# Reading a table of band gaps for crystals that contain zinc

We calculated the band gaps of 16 crystals that contain zinc with HSE06, running the calculations in VASP. The table gathers the results. The structures used here were relaxed beforehand with PBEsol, another method. The mean atomic mass in the table is not a result of the calculations. It follows directly from the chemical formula.

```
crystal,structure,mean atomic mass (u),band gap (eV)
Mg2Zn3Cd3O8,Pm,44.4,2.08
ZnBe3O4,Amm2,19.6,5.53
ZnCd2HgTe4,Cm,125.1,1.20
ZnWO4,P2/c,52.2,4.31
ZnPbSeS,R3m,95.9,0.45
Zn6Be2TeSeS6,Pm,50.6,2.01
ZnWSe4,P-42_1m,94.2,0.00
MgZnAl4Se8,F-43m,59.2,2.56
CaZn2CdO4,Amm2,43.4,2.35
SrZnF4,P4/mmm,38.2,6.31
ZnHgS2,P3m1,82.5,1.52
Zn2Be3CdTe3Se3,P31m,74.2,2.38
MgZnSn2O6,R3,42.3,3.74
Mg2ZnO3,P-3m1,27.0,4.90
ZnCd3Te2Se2,Pm,102.0,1.38
ZnGeCS,P3m1,45.5,2.32
```

Sort the rows by band gap and the mean atomic mass mostly drops as you go, so a larger band gap usually means a lower mean atomic mass. The trend breaks for ZnWO4 and CaZn2CdO4: ZnWO4 has a larger band gap (4.31 eV, against 2.35 eV for CaZn2CdO4), but the mean atomic mass of ZnWO4 is higher, at 52.2 u against 43.4 u. The 6 crystals that contain selenium have a mean band gap of 1.46 eV. For the others the mean is 3.43 eV. The largest band gap belongs to SrZnF4 (6.31 eV), the smallest to ZnWSe4 (0.00 eV).